**Density and volume per atom of crystals that contain lithium**

We calculated the density and volume per atom of 10 crystals that contain lithium with r2SCAN+SOC, using the unnamed code, and list them in the table. The mean atomic mass in the table is not a result of the calculations but follows directly from the formula.

```
crystal	structure	density (g/cm³)	volume per atom (Å³)	mean atomic mass (u)
LiAu	CsCl type	11.67	14.5	101.95
Li7NbO6	R3	3.08	9.1	16.96
Li3Mg	P6_3/mmc	0.91	20.5	11.28
Li3Bi	I4/mmm	5.08	18.8	57.45
LiPt8	I4/mmm	19.52	14.8	174.18
Li2HgPbTe4	I-42m	5.74	33.7	116.51
Li2AgBi	F-43m	6.99	19.6	82.68
BaLiP	P-62m	3.74	26.0	58.41
LiCuHgPbTe4	I-4	6.33	32.4	123.58
LiOsO3	R-3c	8.31	9.8	49.03
```

On the whole, the density is higher where the mean atomic mass is higher, although the rule is not strict. One exception is Li2HgPbTe4, which has a higher mean atomic mass than LiOsO3 (116.51 u against 49.03 u) but a lower density (5.74 g/cm³ against 8.31 g/cm³). The lower density of Li2HgPbTe4 compared with LiOsO3 comes entirely from the space its atoms occupy. Its atoms are heavier on average, but its volume per atom of 33.7 Å³, against 9.8 Å³ for LiOsO3, more than offsets this, as density is mass per atom divided by volume per atom. At 19.52 g/cm³, the density of LiPt8 is the highest in the table. At the other end stands Li3Mg, whose density of 0.91 g/cm³ is the lowest.